Density, volume per atom and Debye temperature for a set of crystals of space group Imm2

This table covers 9 crystals of space group Imm2. Its columns show the density, volume per atom and Debye temperature. Each value is the result of a calculation with PBEsol, done in VASP. Not every crystal here may be possible to make. Calculations of this kind cannot settle that, and some of these crystals exist only on paper.

| crystal | density (g/cm³) | volume per atom (Å³) | elastic Debye temperature (K) |
|---|---|---|---|
| ZnCd2Se3 | 5.581 | 26.14 | 207 |
| In2Se3 | 5.412 | 28.63 | 170 |
| AlGa2AsN2 | 5.244 | 14.21 | 500 |
| AlIn2SbAs2 | 5.140 | 28.44 | 252 |
| Al2InAsP2 | 3.713 | 22.78 | 377 |
| BaSrLi2P2 | 3.592 | 23.17 | 354 |
| Al3B2As3P2 | 3.591 | 18.00 | 500 |
| AlB2P3 | 2.768 | 14.15 | 788 |
| Si3C | 2.720 | 14.69 | 701 |

Sort the crystals by volume per atom, and the Debye temperature mostly falls as you go. Not every crystal fits. AlIn2SbAs2 has a larger volume per atom than ZnCd2Se3, 28.44 Å³ against 26.14 Å³. Yet its Debye temperature is higher, 252 K against 207 K. AlGa2AsN2 and AlB2P3 nearly match in volume per atom (14.21 Å³ and 14.15 Å³). Their Debye temperature values, 500 K and 788 K, are far apart.